### Bulk modulus, mean nearest-neighbour distance and Young's modulus of crystals of space group Amm2

This section reports calculated values of the bulk modulus, mean nearest-neighbour distance and Young's modulus for 12 crystals of space group Amm2. All calculations were carried out in MACE at the MACE-MPA-0 level. These calculations do not establish that each of the crystals can be prepared, and some have so far been described only on paper.

```
crystal       bulk modulus (GPa)  mean nearest-neighbour distance (Å)  Young's modulus (GPa)
SiSn3C4                    152.8                                2.044                    162
In2Au2SnSb                  60.4                                2.908                     26
Ga3InBiAs3                  48.8                                2.549                     55
Ni3Cu3Sn2                  130.8                                2.572                    131
Li4Co3MoP4                  65.0                                2.372                     92
BaSiO3                      81.6                                1.875                    124
Fe2CoMo3B3                 288.7                                2.219                    315
ZrHfCo4Si3Ge               180.8                                2.367                    234
AlInAs2                     71.6                                2.762                     84
CaHfSi2                     95.3                                2.633                    153
Fe3CoNiPd                  158.5                                2.542                    168
ScNbGe2O6                   76.6                                1.945                     65
```

The bulk modulus ranges from 48.8 GPa for Ga3InBiAs3 to 288.7 GPa for Fe2CoMo3B3. In general, the Young's modulus is higher where the bulk modulus is higher. Against this tendency, ScNbGe2O6 has a higher bulk modulus than Li4Co3MoP4 (76.6 GPa and 65.0 GPa) but a lower Young's modulus (65 GPa and 92 GPa). For the rest of the table the mean bulk modulus is 89.7 GPa, whereas for the 4 crystals that contain cobalt it is 173.2 GPa.